This table holds the electron affinity and ionisation energy of 13 films with (001) faces that contain oxygen. All values were computed in VASP at the RPBE level. The crystal structures were relaxed beforehand with PBEsol, a different method from the one used for these values.

| crystal | crystal structure | film | electron affinity (eV) | ionisation energy (eV) |
|---|---|---|---|---|
| Hf3W2O10(001) | – | 8 Å, W at the surface | 3.32 | 3.7 |
| Zr2Hf3O10(001) | – | 8 Å, Zr at the surface | 1.87 | 4.9 |
| HfO2(001) | – | 8 Å, Hf at the surface | 1.88 | 5.0 |
| RuWO4(001) | P-42_1m | 17.0 Å | 5.10 | 5.2 |
| TiO2(001) | – | 12 Å, O at the surface | 4.57 | 6.0 |
| Ti5Se2O8(001) | – | 12 Å, Se at the surface | 5.57 | 6.1 |
| Sc2TaNbO8(001) | Immm | 3.4 Å | 4.10 | 6.2 |
| GaInO3(001) | C2/m | 11.8 Å | 5.64 | 6.3 |
| Al4SiO8(001) | C2/m | 22.1 Å | 3.65 | 6.4 |
| Ti5S2O8(001) | – | 12 Å, S at the surface | 5.83 | 6.8 |
| SnO2(001) | Pa-3 | 7.7 Å | 6.21 | 7.0 |
| TiGe2O6(001) | C2 | 5.8 Å | 4.65 | 7.1 |
| SiGeO4(001) | P2_1 | 21.1 Å | 5.15 | 7.9 |

No crystal here has an electron affinity above that of SnO2(001), which is 6.21 eV, and none has one below that of Zr2Hf3O10(001), which is 1.87 eV. Sorting by electron affinity roughly sorts by ionisation energy as well, in the same direction. Compare RuWO4(001) and Al4SiO8(001): the electron affinity is 5.10 eV for RuWO4(001) and 3.65 eV for Al4SiO8(001), while the ionisation energy is 5.2 eV and 6.4 eV. So here the larger electron affinity goes with the lower ionisation energy. Split by whether they contain hafnium, the crystals give mean electron affinities of 2.36 eV (the 3 that do) and 5.05 eV (the rest).